Entries: 7 sheets that contain sulfur. Columns: interlayer binding energy and layer spacing, as calculated with MACE-MPA-0+D3(BJ) in MACE 0.3.16.

| crystal | form | binding energy of the two layers (J/m²) | layer spacing (Å) |
|---|---|---|---|
| GaInSeS | parallel, Se over S | 0.196 | 8.625 |
| SiSnCS | turned 180°, Sn over S | 0.204 | 8.360 |
| InS | turned 180°, S over In | 0.333 | 8.300 |
| GaInS2 | turned 180°, S over a hollow | 0.339 | 7.882 |
| MoTeS | turned 180°, S over Mo | 0.508 | 6.612 |
| WSeS | turned 180°, S over a hollow | 0.546 | 6.294 |
| WS2 | turned 180°, S over W | 0.595 | 6.114 |

GaInSeS has the largest layer spacing (8.625 Å), WS2 the smallest (6.114 Å). Ranked by layer spacing, the crystals stand in the reverse order of their ranking by interlayer binding energy, with no exception. The 3 crystals that contain indium have a mean layer spacing of 8.269 Å. The others average 6.845 Å.